We run RPBE calculations in SIESTA on 9 crystals of three elements and collect their estimated Vickers hardness and Debye temperature in the table below.

| crystal | estimated Vickers hardness (GPa) | elastic Debye temperature (K) |
|---|---|---|
| SiGe2Sn (P-4m2) | 5.6 | 315.7 |
| In4AsN3 (P-43m) | 5.4 | 300.4 |
| Al3SbAs2 (P3m1) | 5.4 | 345.0 |
| Al2SbAs (P-4m2) | 5.0 | 325.1 |
| In4AsP3 (P-43m) | 4.4 | 274.0 |
| In3AsP2 (Imm2) | 4.2 | 265.3 |
| In2AsP (P-4m2) | 4.1 | 255.4 |
| In2AsP (P3m1) | 4.0 | 253.3 |
| In4Sb3As (P-43m) | 2.9 | 193.7 |

When the Debye temperature goes up, the estimated Vickers hardness mostly goes up with it. Al3SbAs2 breaks this: its Debye temperature is 345.0 K against 315.7 K for SiGe2Sn, so it has the higher Debye temperature, yet its estimated Vickers hardness of 5.4 GPa is lower than the 5.6 GPa of SiGe2Sn. The Debye temperature runs from 193.7 K for In4Sb3As up to 345.0 K for Al3SbAs2. The 6 crystals that contain indium have a mean Debye temperature of 257.0 K, and the others have one of 328.6 K.